**Values of transverse speed of sound and volume per atom in crystals of space group Cm**

Here we report calculated transverse speed of sound and volume per atom for 10 crystals of space group Cm. All values come from SevenNet-0+D3(BJ) calculations run in SevenNet 0.13.0. Calculations of this kind do not tell us whether all of these crystals can be made, and some of them exist only on paper.

```
crystal       transverse speed of sound (km/s)  volume per atom (Å³)
AlIn2AsN2                                2.033                 17.57
In2SiGeO7                                3.018                 12.70
MgZnGeO4                                 2.476                 12.03
Mn2Cd2Te3Se                              1.240                 30.93
TaIn2SbO8                                2.172                 13.01
Mg2ZnCd2HgO6                             1.998                 14.34
Sc2SiGeO7                                3.863                 12.11
Zn3CdO4                                  2.267                 13.19
Lu2AlGaO6                                2.803                 12.00
AlGaSe3                                  1.951                 22.15
```

On the whole, the volume per atom falls as the transverse speed of sound rises. One departure concerns In2SiGeO7 and MgZnGeO4. With 3.018 km/s, In2SiGeO7 has a higher transverse speed of sound than MgZnGeO4 with 2.476 km/s, but its volume per atom is larger: 12.70 Å³ compared with 12.03 Å³. Looking at the transverse speed of sound, the largest value belongs to Sc2SiGeO7 (3.863 km/s) and the smallest to Mn2Cd2Te3Se (1.240 km/s).